# Films with (11-20) faces: mean nearest-neighbour distance and surface energy

Calculations with PET-OMAD-S in UPET 0.3.1 were carried out for 10 films with (11-20) faces. The table lists the resulting mean nearest-neighbour distance and surface energy.

```
crystal             crystal structure    film  mean nearest-neighbour distance (Å)  surface energy (J/m²)
AuPd(11-20)                      R-3m   7.1 Å                                2.716                    1.6
AuPtSn2(11-20)                  P-3m1   6.4 Å                                2.686                    1.0
RuRe(11-20)                      R-3m   5.4 Å                                2.554                    3.2
AlGa2In2As5(11-20)                R3m   8.3 Å                                2.495                    0.6
NaAlSeS(11-20)                    R3m  12.6 Å                                2.479                    0.5
Ga2SbP(11-20)                     R3m   6.2 Å                                2.414                    0.6
NaBiF4(11-20)                    R-3m   8.0 Å                                2.237                    0.3
VN(11-20)                     WC type   6.9 Å                                1.959                    3.4
LiTaO3(11-20)                     R3c   7.8 Å                                1.901                    1.5
MgBC(11-20)                     P-6m2   7.1 Å                                1.855                    1.7
```

Sorting the entries by surface energy did not bring any order into the mean nearest-neighbour distance. The upper end of the surface energy range was 3.4 J/m², for VN(11-20). The lower end was 0.3 J/m², for NaBiF4(11-20).